Crystals of four elements: Debye temperature and Poisson's ratio

The table lists the Debye temperature and Poisson's ratio of 11 crystals of four elements, calculated with optB88-vdW in SIESTA.

| crystal | structure | elastic Debye temperature (K) | Poisson's ratio |
|---|---|---|---|
| Cd2SnPbP4 | I-4 | 237 | 0.30 |
| Ba2ZrPbO6 | Fm-3m | 442 | 0.25 |
| Sc2AsPO8 | I-4m2 | 634 | 0.30 |
| Mg5TeSe2S2 | I-4m2 | 258 | 0.35 |
| Cd3HgSeS3 | P3m1 | 179 | 0.39 |
| Li2PbAsN | P4/mmm | 270 | 0.30 |
| K2SrSb2O7 | I4/mmm | 439 | 0.25 |
| NbAlPb2O6 | Fm-3m | 470 | 0.28 |
| Cs2AgBiBr6 | Fm-3m | 143 | 0.33 |
| Pb2SeSO6 | Pm | 250 | 0.32 |
| VCu3SeS3 | R3m | 287 | 0.28 |

A mean Poisson's ratio of 0.34 is found for the 4 crystals that contain selenium, against 0.29 for all other entries. There is a tendency for the Debye temperature to be lower where the Poisson's ratio is higher. The trend does not hold everywhere. Compared with K2SrSb2O7, Sc2AsPO8 has a higher Poisson's ratio (0.30 against 0.25), but its Debye temperature is higher (634 K against 439 K).